This table lists the shear modulus, volume per atom and maximum zone-centre phonon frequency without LO shift of 13 crystals of space group Immm, calculated with PET-MAD-S 1.6 in UPET.

```
crystal     shear modulus (GPa)  volume per atom (Å³)  max. phonon at Γ, no LO shift (cm⁻¹)
Na2Au3                       17                  22.5                                186.77
MgHg2TeSe2                   20                  24.6                                188.08
NbMo3                        83                  16.3                                223.93
TiRu3                        98                  14.1                                278.48
Ba3Al2In2                    16                  36.7                                301.94
YSc2N3                      142                  12.5                                542.45
HfTi2N3                     141                  10.3                                561.39
Y2In3N5                      95                  13.4                                577.85
ZrTi4N5                     148                  10.1                                586.08
Zr2NbCN2                    143                  12.0                                591.86
Y2Sc3N5                     137                  12.7                                624.19
Sc6InN7                     151                  11.5                                655.20
Al2InN3                     144                   9.8                                683.43
```

Al2InN3 shows the highest maximum zone-centre phonon frequency without LO shift in the set, 683.43 cm⁻¹, while Na2Au3 shows the lowest, 186.77 cm⁻¹. As a tendency, the shear modulus is higher for crystals whose maximum zone-centre phonon frequency without LO shift is higher. One case that departs from this is Ba3Al2In2, whose maximum zone-centre phonon frequency without LO shift of 301.94 cm⁻¹ exceeds the 188.08 cm⁻¹ of MgHg2TeSe2, while its shear modulus of 16 GPa is lower than the 20 GPa of MgHg2TeSe2. Separating the 8 crystals that contain nitrogen from the others gives mean values of the maximum zone-centre phonon frequency without LO shift of 602.81 cm⁻¹ and 235.84 cm⁻¹, respectively.